**Density of states near the Fermi level, transverse speed of sound and Poisson's ratio for a set of crystals of space group Pmn2_1**

Shown below are 8 crystals of space group Pmn2_1 with their density of states near the Fermi level, transverse speed of sound and Poisson's ratio. All values were calculated with PBEsol using VASP.

\begin{tabular}{lrrr}
\hline
crystal & DOS within 0.2 eV of the Fermi level (states/eV per atom) & transverse speed of sound (km/s) & Poisson's ratio \\
\hline
ZrTiN & 0.515 & 4.1 & 0.2751 \\
NiPtSi2 & 0.265 & 2.9 & 0.3134 \\
HfTiN & 0.454 & 3.3 & 0.2778 \\
GaBSbN & 0.101 & 3.5 & 0.2330 \\
TiWN & 0.494 & 3.7 & 0.2734 \\
Ga2AsCl & 0.057 & 1.6 & 0.3311 \\
AlCuSe2 & 0.022 & 2.3 & 0.3286 \\
Cr2AsP & 0.920 & 4.2 & 0.2424 \\
\hline
\end{tabular}

Among these crystals, the transverse speed of sound is highest for Cr2AsP and lowest for Ga2AsCl, at 4.2 km/s and 1.6 km/s respectively. As a rule, the crystals with the higher density of states near the Fermi level are also those whose transverse speed of sound is higher.

One counterexample is NiPtSi2, whose density of states near the Fermi level of 0.265 states/eV per atom is higher than that of GaBSbN (0.101 states/eV per atom), although its transverse speed of sound, 2.9 km/s, is lower than the 3.5 km/s of GaBSbN. Grouping the table shows a mean transverse speed of sound of 3.6 km/s among the 4 crystals that contain nitrogen and of 2.8 km/s among the remainder.